## Computed minimum direct gaps for a set of crystals that contain strontium

We calculate the minimum direct gaps of 13 crystals that contain strontium with HSE06@PBE, using GPAW 26.7.0, and collect the results in the table below. A separate r2SCAN relaxation fixed the crystal structures before this step. The formula alone fixes the mean atomic mass, so this column does not come from the calculations.

```
crystal     structure  minimum direct gap (eV)  mean atomic mass (u)
Sr3Sb4           Fdd2                      0.9                   107
SrIn2Se4         Cccm                      2.6                    90
SrHfO2            R3m                      1.0                    75
SrAgSCl        P4/nmm                      2.2                    66
SrAgHS         P4/nmm                      2.4                    57
Sr2HfSnO6        C2/m                      6.0                    57
Sr2TaInO6        C2/m                      5.9                    57
SrGeTeS6         P312                      1.1                    53
Sr3Zr2PbO9     P4/mmm                      3.1                    53
Sr2HfGeO6       Fm-3m                      6.4                    52
SrCaTaGaO6        I-4                      6.1                    47
Sr2OF2           Cmmm                      4.7                    46
SrF2         fluorite                      9.1                    42
```

In general, a larger minimum direct gap goes with a lower mean atomic mass in this table. Compare SrIn2Se4 and SrGeTeS6: the minimum direct gap is 2.6 eV for SrIn2Se4 and 1.1 eV for SrGeTeS6, while the mean atomic mass is 90 u and 53 u. So SrIn2Se4 has the larger minimum direct gap but a higher mean atomic mass.

Sr2HfSnO6 likewise departs from the pattern when you set it beside Sr3Zr2PbO9. Its minimum direct gap is larger (6.0 eV versus 3.1 eV), but its mean atomic mass is higher, with 57 u against 53 u. Of all entries, SrF2 shows the largest minimum direct gap (9.1 eV) and Sr3Sb4 the smallest (0.9 eV).

The results do not show whether all of these crystals can be made. Some are known only from calculations.